**Volume per atom and effective electron mass for crystals that contain potassium**

We calculated the volume per atom and effective electron mass for 10 crystals that contain potassium with LDA in GPAW 26.7.0, and the results are listed below.

| crystal | volume per atom (Å³) | electron mass (mₑ) |
|---|---|---|
| K2Li2TeS (Imma) | 24.0 | 0.28 |
| K4I2BrCl (Cm) | 34.4 | 0.34 |
| K4I2BrCl (P2_1/m) | 34.4 | 0.34 |
| K2SnCl6 (Fm-3m) | 24.8 | 0.36 |
| K5TeCl3 (P-62m) | 42.3 | 0.40 |
| K5SeCl3 (P-62m) | 39.8 | 0.45 |
| K5SCl3 (P-62m) | 38.4 | 0.49 |
| KTlH4N2 (Pm) | 12.3 | 0.51 |
| KAuCl4 (I4/mcm) | 25.8 | 0.72 |
| KNa2CuO2 (I4mm) | 15.9 | 0.73 |

The volume per atom runs from 12.3 Å³ for KTlH4N2 up to 42.3 Å³ for K5TeCl3. In this table, the effective electron mass and the volume per atom are not related in any clear way. In the series K5SCl3 38.4 Å³, K5SeCl3 39.8 Å³, K5TeCl3 42.3 Å³, one element moves down its group step by step, and the volume per atom increases with each step. Keep in mind that calculations like these don't tell us whether all of these crystals can actually be made. Some of them exist only on paper.